Calculated net spin moments per atom of crystals that contain titanium

For 14 crystals that contain titanium we ran r2SCAN calculations in VASP. The table shows the resulting net spin moments per atom. All structures used here were first relaxed with PBE+U. Unlike the other columns, the mean atomic mass is taken from the formula and not from the calculations.

| crystal | structure | mean atomic mass (u) | net moment per atom (μB) |
|---|---|---|---|
| Li2Ti2CrO7 | P2_1/m | 22.8 | 0.17 |
| Na6TiCrO7 | Pc | 23.3 | 0.13 |
| Na6TiV2F18 | P-3m1 | 23.3 | 0.07 |
| Li2TiMn3O8 | Cmc2_1 | 25.3 | 0.00 |
| Na2Ti7Cr2O19 | C2/m | 26.3 | 0.13 |
| NaTi2V3O8 | Cm | 28.5 | 0.14 |
| SrTi2Cr2O9 | Pmmn | 30.8 | 0.29 |
| BaTi2V2O9 | Pmmn | 34.2 | 0.14 |
| CsTiMnF7 | Cmcm | 36.9 | 0.50 |
| Ti7Cr2Tl2O19 | C2/m | 38.4 | 0.19 |
| TiMnAg2F8 | I-4 | 39.2 | 0.42 |
| Ba5Ti4VO15 | Cmmm | 46.8 | 0.04 |
| Ba2TiVO6 | C2/c | 46.9 | 0.00 |
| Ba3TiMn2O9 | Cmm2 | 47.6 | 0.40 |

In this table there is no clear relation between mean atomic mass and net spin moment per atom.